We calculate the density and volume per atom of 12 crystals that contain potassium with PBE in VASP 6.6.1 and collect the values in the table below. Unlike the other columns, the mean atomic mass follows directly from the formula.

| crystal | density (g/cm³) | volume per atom (Å³) | mean atomic mass (u) |
|---|---|---|---|
| KAl3O (P4mm) | 1.92 | 23.54 | 27.2 |
| K3TaH6 (Fm-3m) | 2.89 | 17.47 | 30.4 |
| KNbO3 (P4mm) | 4.46 | 13.41 | 36.0 |
| K3SBr (Pm-3m) | 1.79 | 42.41 | 45.9 |
| K3TeH (P6mm) | 1.48 | 55.22 | 49.2 |
| K2As3 (P-3m1) | 3.21 | 31.36 | 60.6 |
| K5Au (P-6m2) | 1.56 | 69.64 | 65.4 |
| K2SiSb3 (R-3m) | 4.41 | 29.62 | 78.6 |
| KI (CsCl type) | 3.36 | 41.02 | 83.0 |
| KCd2 (rutile) | 2.70 | 54.03 | 88.0 |
| KAg3 (P6_3/mmc) | 5.28 | 28.54 | 90.7 |
| KCd2Os3 (P6/mmm) | 11.62 | 19.87 | 139.1 |

Crystals with a larger volume per atom mostly have a lower density. KI and KAl3O go against this tendency: KI has the larger volume per atom (41.02 Å³ against 23.54 Å³), yet its density is higher (3.36 g/cm³ against 1.92 g/cm³). Density equals the mean atomic mass over the volume per atom. The volume favours KAl3O, but the mass favours KI by more (83.0 u against 27.2 u), so KI ends up denser. Likewise, K2SiSb3 shows a larger volume per atom than K3TaH6 (29.62 Å³ versus 17.47 Å³) and still has a density (4.41 g/cm³) that is higher than that of K3TaH6 (2.89 g/cm³). The mean atomic mass explains the result. For K2SiSb3 it is 78.6 u, for K3TaH6 only 30.4 u. This difference more than makes up for the larger volume per atom of K2SiSb3, so K2SiSb3 has the higher density. KNbO3 shows the smallest volume per atom, 13.41 Å³, and K5Au the largest, 69.64 Å³.